Mean nearest-neighbour distance and density of crystals that contain nitrogen

With CP2K, the mean nearest-neighbour distance and density were computed at the optB88-vdW level for 9 crystals that contain nitrogen, which are collected in the following table.

```
crystal            mean nearest-neighbour distance (Å)  density (g/cm³)
Sr2N (R-3m)                                     2.6046             3.60
Sc3AlN4 (R-3m)                                  2.1900             4.23
InBN2 (Cmm2)                                    1.6055             4.41
ScGaN2 (R-3m)                                   2.1908             5.56
Ag2AsPN4 (I-4)                                  1.8678             6.36
ZnIn4SnN6 (Cm)                                  2.1176             6.46
Ti4ZnPbN2 (P-6m2)                               2.3079             7.12
ZrTaN2 (P3m1)                                   2.0272             8.74
HfNb2N3 (P-3m1)                                 2.2196            10.15
```

The density ranges from 3.60 g/cm³ for Sr2N to 10.15 g/cm³ for HfNb2N3. No clear relation between the density and the mean nearest-neighbour distance is seen in this table.